This table contains lattice parameter a and minimum direct gap of 15 crystals of space group Imm2 that contain selenium, computed at the LDA level with VASP.

```
crystal	a (Å)	minimum direct gap (eV)
Mg2Pb3SeS4	3.929	0.95
Zn4PbSe5	3.996	1.38
Zn3TeSeS	3.997	1.07
MgZn2Se3	4.006	1.63
Zn3Be2Te4Se	4.057	1.55
Mg4PbSe5	4.203	1.63
Mg2Zn3Te4Se	4.272	1.35
Cd4PbSe5	4.292	1.40
Zn3Cd2Te4Se	4.298	0.74
Cd3TeSeS	4.312	0.39
Hg4PbSe5	4.345	0.66
Pb4TeSe3	4.754	0.75
Sc2GeTe2Se2	5.554	0.15
Li2Bi2Se3S	5.615	0.62
Na2Bi2Se3S	5.728	0.68
```

Na2Bi2Se3S shows the largest lattice parameter a of the table and Mg2Pb3SeS4 the smallest. Where the minimum direct gap is larger, the lattice parameter a is usually smaller. One exception is given by Mg4PbSe5 and Mg2Pb3SeS4, with values of minimum direct gap of 1.63 eV and 0.95 eV and values of lattice parameter a of 4.203 Å and 3.929 Å. Here the crystal with the larger minimum direct gap, Mg4PbSe5, has the larger lattice parameter a. Among the listed crystals, 6 contain zinc. Their mean lattice parameter a is 4.104 Å, compared with 4.748 Å for the rest.